**Table of mean nearest-neighbour distance, ionisation energy, electron affinity and minimum direct gap: sheets that contain iodine**

The mean nearest-neighbour distance, ionisation energy, electron affinity and minimum direct gap of 8 sheets that contain iodine were computed with VASP, using PBE+D3(BJ), and are shown in the following table.

| crystal | form | mean nearest-neighbour distance (Å) | ionisation energy (eV) | electron affinity (eV) | minimum direct gap (eV) |
|---|---|---|---|---|---|
| CdI2O6 | single layer | 1.90 | 6.4 | 2.9 | 3.499 |
| Li4I2O | 3 layers | 2.19 | 6.0 | 1.7 | 4.588 |
| HfIN | 2 layers | 2.44 | 5.0 | 4.0 | 2.134 |
| CuI | turned 180°, I over a hollow | 2.59 | 4.7 | 2.8 | 1.863 |
| TeI | single layer | 2.90 | 5.4 | 4.6 | 0.824 |
| MgI2 | parallel, I over a deeper I | 2.91 | 6.3 | 2.7 | 3.947 |
| CdI2 | turned 180°, I over a deeper I | 3.00 | 6.2 | 3.9 | 2.498 |
| PbI2 | 3 layers | 3.24 | 6.2 | 3.8 | 2.341 |

The electron affinity ranges from 1.7 eV for Li4I2O to 4.6 eV for TeI. On the whole, a larger electron affinity goes together with a smaller minimum direct gap in this table. Compare CdI2 with CuI. The electron affinity of CdI2 is larger (3.9 eV against 2.8 eV), while its minimum direct gap is larger (2.498 eV against 1.863 eV), contrary to the tendency.